Below are 6 single layers, each with its band gap, electron affinity and ionisation energy as calculated with PBE in VASP.

```
crystal	band gap (eV)	electron affinity (eV)	ionisation energy (eV)
AlGa2Se2S	2.17	3.77	5.95
H3BrO	5.23	2.26	7.49
B4PN3	2.82	2.42	5.25
LaGdBr6	2.42	5.20	7.62
MnPtS4	0.69	5.49	6.17
Cd2SnBr6	2.61	3.85	6.46
```

Crystals with a larger electron affinity mostly have a smaller band gap. AlGa2Se2S and LaGdBr6 are one counterexample. The electron affinity of LaGdBr6 (5.20 eV) is larger than that of AlGa2Se2S (3.77 eV), but the band gap of LaGdBr6 (2.42 eV) is larger than that of AlGa2Se2S (2.17 eV).